Calculated band gap and formation energy of crystals of space group P4/nmm

For 11 crystals of space group P4/nmm, the band gap and formation energy given below were calculated at the r2SCAN+D3(BJ) level using GPAW 26.7.0. The mean atomic mass is not a calculated result but follows directly from the chemical formula.

\begin{tabular}{lrrr}
\hline
crystal & band gap (eV) & formation energy (eV/atom) & mean atomic mass (u) \\
\hline
CuSe & 0.0 & -0.10 & 71.26 \\
PBr5 & 0.0 & -0.43 & 71.75 \\
KCuTe & 1.0 & -0.63 & 76.75 \\
KNaTe & 2.7 & -1.22 & 63.23 \\
SnO & 0.0 & -1.39 & 67.35 \\
BiClO & 3.0 & -1.47 & 86.81 \\
SrSnBr4 & 2.9 & -1.69 & 87.66 \\
SrPbBr4 & 3.0 & -1.77 & 102.41 \\
SrBiS2F & 1.0 & -2.07 & 75.94 \\
SrCaBr4 & 3.7 & -2.33 & 74.55 \\
SrPbF4 & 4.6 & -3.31 & 61.80 \\
\hline
\end{tabular}

The formation energy ranges from −3.31 eV/atom for SrPbF4 to −0.10 eV/atom for CuSe. Formation energy and band gap broadly run against each other in this set, with a higher formation energy usually matched by a smaller band gap. BiClO and SrBiS2F run against this tendency. The formation energy of BiClO is higher (−1.47 eV/atom against −2.07 eV/atom), yet its band gap is larger (3.0 eV against 1.0 eV). For the 5 crystals that contain strontium, the formation energy averages −2.23 eV/atom. The remaining crystals average −0.87 eV/atom.